I computed longitudinal speed of sound, shear modulus and electron–phonon coupling constant for 19 crystals of three elements with PBEsol, using the unnamed plane-wave code. The results are in the table.

```json
[
  {"crystal": "Ti2VC3 (Immm)", "longitudinal speed of sound (km/s)": 10.3, "shear modulus (GPa)": 210.06, "electron–phonon coupling λ": 0.49},
  {"crystal": "ZrTiN2 (P4/mmm)", "longitudinal speed of sound (km/s)": 8.8, "shear modulus (GPa)": 171.13, "electron–phonon coupling λ": 0.88},
  {"crystal": "NbV2Si6 (C222)", "longitudinal speed of sound (km/s)": 8.7, "shear modulus (GPa)": 150.19, "electron–phonon coupling λ": 0.35},
  {"crystal": "HfTi3C4 (P4/mmm)", "longitudinal speed of sound (km/s)": 8.3, "shear modulus (GPa)": 187.03, "electron–phonon coupling λ": 0.23},
  {"crystal": "TiV2C (Cmcm)", "longitudinal speed of sound (km/s)": 8.1, "shear modulus (GPa)": 123.39, "electron–phonon coupling λ": 0.46},
  {"crystal": "Zr3HfN4 (P-6m2)", "longitudinal speed of sound (km/s)": 7.4, "shear modulus (GPa)": 164.66, "electron–phonon coupling λ": 0.35},
  {"crystal": "VAl2Mo5 (P-4m2)", "longitudinal speed of sound (km/s)": 7.0, "shear modulus (GPa)": 127.28, "electron–phonon coupling λ": 0.26},
  {"crystal": "ZrHf3N4 (I4/mmm)", "longitudinal speed of sound (km/s)": 6.4, "shear modulus (GPa)": 163.49, "electron–phonon coupling λ": 0.70},
  {"crystal": "CuRuMo2 (Cmmm)", "longitudinal speed of sound (km/s)": 6.3, "shear modulus (GPa)": 111.97, "electron–phonon coupling λ": 0.54},
  {"crystal": "AlNi5As (P4/mmm)", "longitudinal speed of sound (km/s)": 6.2, "shear modulus (GPa)": 89.14, "electron–phonon coupling λ": 0.07},
  {"crystal": "TiTaAl2 (Pmmm)", "longitudinal speed of sound (km/s)": 5.7, "shear modulus (GPa)": 71.28, "electron–phonon coupling λ": 0.46},
  {"crystal": "BaMgAl3 (I-4m2)", "longitudinal speed of sound (km/s)": 5.4, "shear modulus (GPa)": 35.72, "electron–phonon coupling λ": 0.29},
  {"crystal": "TiTaMo2 (P4mm)", "longitudinal speed of sound (km/s)": 5.3, "shear modulus (GPa)": 79.46, "electron–phonon coupling λ": 0.59},
  {"crystal": "TiTaMo2 (P2/m)", "longitudinal speed of sound (km/s)": 5.2, "shear modulus (GPa)": 62.73, "electron–phonon coupling λ": 0.81},
  {"crystal": "BaAl3Cu (I4mm)", "longitudinal speed of sound (km/s)": 5.0, "shear modulus (GPa)": 36.57, "electron–phonon coupling λ": 0.47},
  {"crystal": "TiGa2Ag (I-4m2)", "longitudinal speed of sound (km/s)": 4.8, "shear modulus (GPa)": 45.78, "electron–phonon coupling λ": 0.59},
  {"crystal": "Cu3AgPt2 (P3m1)", "longitudinal speed of sound (km/s)": 4.6, "shear modulus (GPa)": 71.30, "electron–phonon coupling λ": 0.15},
  {"crystal": "CuAuPd2 (P3m1)", "longitudinal speed of sound (km/s)": 4.4, "shear modulus (GPa)": 54.52, "electron–phonon coupling λ": 0.17},
  {"crystal": "InAg2Au (P-3m1)", "longitudinal speed of sound (km/s)": 3.3, "shear modulus (GPa)": 19.89, "electron–phonon coupling λ": 0.34}
]
```

- The electron–phonon coupling constant does not track the longitudinal speed of sound here, as far as I can see.
- ZrTiN2 has the largest electron–phonon coupling constant in the table, 0.88. AlNi5As has the smallest, 0.07.
- For CuRuMo2 and AlNi5As the longitudinal speed of sound is almost equal (6.3 km/s, 6.2 km/s). Their electron–phonon coupling constants differ clearly, 0.54 and 0.07.
- Crystals that contain zirconium (3 of them) show a mean electron–phonon coupling constant of 0.64. The others show 0.39.